The table below covers 6 films that contain lithium. For each one it gives the ionisation energy and minimum direct gap as I computed them with MS2 in GPAW 26.7.0. The crystal structures come from a prior r2SCAN relaxation.

| crystal | crystal structure | film | ionisation energy (eV) | minimum direct gap (eV) |
|---|---|---|---|---|
| Li4PH(001) | I4_1/a | 9.0 Å | 3.5 | 1.93 |
| LiCl(110) | rock salt | 9.0 Å | 6.9 | 5.54 |
| Li2O(111) | antifluorite | 10.5 Å | 3.9 | 3.10 |
| Li2Se(110) | antifluorite | 8.5 Å | 5.4 | 3.69 |
| Ba2Li2CS(11-20) | P-6m2 | 8.3 Å | 2.3 | 0.28 |
| LiGaSe2(110) | I-42d | 10.4 Å | 6.2 | 2.83 |

LiCl(110) has the largest minimum direct gap in the table at 5.54 eV, and Ba2Li2CS(11-20) has the smallest minimum direct gap at 0.28 eV. The ionisation energy and the minimum direct gap follow each other fairly well: a higher ionisation energy mostly means a larger minimum direct gap, with some exceptions. One case that doesn't fit is LiGaSe2(110) compared with Li2O(111). The ionisation energy of LiGaSe2(110) is 6.2 eV and that of Li2O(111) is 3.9 eV, but the minimum direct gap of LiGaSe2(110) (2.83 eV) is smaller than the 3.10 eV of Li2O(111).